Table of elastic constant C11, maximum zone-centre phonon frequency without LO shift and heat capacity at 300 K for crystals that contain tellurium

Using UPET with PET-OMAD-S, the elastic constant C11, maximum zone-centre phonon frequency without LO shift and heat capacity at 300 K were computed for 9 crystals that contain tellurium. The table below summarises the results.

```
crystal     structure  C11 (GPa)  max. phonon at Γ, no LO shift (cm⁻¹)  isobaric heat capacity at 300 K (J/(K·mol of atoms))
KLaTe2           R-3m      40.44                                   130                                                 25.16
SnTe              R3m      72.59                                    31                                                 25.07
KInTe2         I4/mcm      29.70                                   183                                                 24.84
Cd4Te3Se        P-4m2      64.74                                   169                                                 24.41
ZnCd3Te4        P-4m2      66.12                                   178                                                 24.35
RhTe2            Pa-3     174.67                                   198                                                 24.33
ZnTe      zinc blende      68.95                                   184                                                 24.18
MgTe         wurtzite      52.14                                   259                                                 23.50
MoTeS           F-43m      77.28                                   424                                                 22.75
```

Of the crystals in the table, MoTeS had the highest maximum zone-centre phonon frequency without LO shift, at 424 cm⁻¹, and SnTe the lowest, at 31 cm⁻¹. The table showed a tendency for the maximum zone-centre phonon frequency without LO shift to be lower in crystals where the heat capacity at 300 K was higher. One exception was KLaTe2, whose heat capacity at 300 K of 25.16 J/(K·mol of atoms) was higher than the 25.07 J/(K·mol of atoms) of SnTe, while its maximum zone-centre phonon frequency without LO shift, 130 cm⁻¹, was higher than that of SnTe, 31 cm⁻¹.